This table holds Debye temperature and Poisson's ratio for 15 crystals that contain aluminium. The values come from PET-OMat-S calculations run in UPET.

| crystal | elastic Debye temperature (K) | Poisson's ratio |
|---|---|---|
| Al2Cu2Pt (R3m) | 310.7 | 0.3413 |
| CrAlCdS4 (Imma) | 351.4 | 0.3283 |
| Al3GaCo4 (Im-3m) | 530.9 | 0.2791 |
| Al3In2Sb3As2 (Cm) | 253.6 | 0.2737 |
| AlTlAsP (Cc) | 267.0 | 0.2695 |
| NbAlC2 (R-3m) | 725.4 | 0.2658 |
| MnAlInNi (P4mm) | 383.1 | 0.2642 |
| Li2AlGaO4 (Pmn2_1) | 594.5 | 0.2627 |
| AlGaInP3 (Imm2) | 386.7 | 0.2616 |
| Al2SbAs (P-4m2) | 321.1 | 0.2603 |
| Ti6CrAlC4 (P-6m2) | 680.2 | 0.2576 |
| Al2GaInN4 (P-42m) | 631.4 | 0.2537 |
| ThAl4C4 (I4/m) | 579.2 | 0.2474 |
| V3Al2N (P4_132) | 688.7 | 0.2427 |
| Sc3AlN4 (Pmmm) | 889.0 | 0.2075 |

In most pairs, the crystal with the higher Poisson's ratio has the lower Debye temperature. NbAlC2 and ThAl4C4 go against this. The Poisson's ratio is 0.2658 for NbAlC2 and 0.2474 for ThAl4C4, while the Debye temperature is 725.4 K for NbAlC2 and 579.2 K for ThAl4C4, so NbAlC2 has the higher Debye temperature despite its higher Poisson's ratio. We find a further exception in Al3GaCo4 and Al2SbAs. Here Al3GaCo4 has the higher Poisson's ratio, 0.2791 versus 0.2603, while its Debye temperature of 530.9 K is higher than the value of 321.1 K for Al2SbAs. The Poisson's ratio ranges from 0.2075 for Sc3AlN4 up to 0.3413 for Al2Cu2Pt.

Calculations of this kind do not show whether all of these crystals can be made, and some of them exist only on paper.